This table holds calculated density of states near the Fermi level and work function for 10 films that contain molybdenum. The calculations were done in the unnamed plane-wave code at the r2SCAN+SOC level. We took the crystal structures from an earlier relaxation with PBEsol.

| crystal | crystal structure | film | DOS within 0.2 eV of the Fermi level (states/eV per atom) | work function (eV) |
|---|---|---|---|---|
| Mo6C5(110) | C2/m | 4.4 Å | 0.71 | 3.9 |
| AgMo(010) | P2_1/m | 10.2 Å | 0.60 | 4.5 |
| ZrHf2MoPb2(001) | Immm | 22.7 Å | 0.45 | 4.1 |
| Ta2Mo2AsP3(010) | Cm | 5.0 Å | 0.72 | 4.6 |
| NbAlMo(11-20) | P3m1 | 6.8 Å | 0.75 | 4.5 |
| CoMo(101) | – | 8 Å, Co at the surface | 1.16 | 5.0 |
| CoIrMo2(101) | – | 8 Å, Ir at the surface | 0.95 | 5.3 |
| TiMoN2(10-10) | P-3m1 | 12.3 Å | 0.35 | 3.8 |
| CoNiMo2(101) | – | 8 Å, Ni at the surface | 0.77 | 4.9 |
| CoRhMo2(101) | – | 8 Å, Rh at the surface | 1.00 | 5.2 |

As a rule, the density of states near the Fermi level is higher where the work function is larger, though the rule is not strict. Compare CoIrMo2(101) with CoMo(101). The work function of CoIrMo2(101) is larger (5.3 eV against 5.0 eV), while its density of states near the Fermi level is lower (0.95 states/eV per atom against 1.16 states/eV per atom), contrary to the tendency. The work function ranges from 3.8 eV for TiMoN2(10-10) to 5.3 eV for CoIrMo2(101).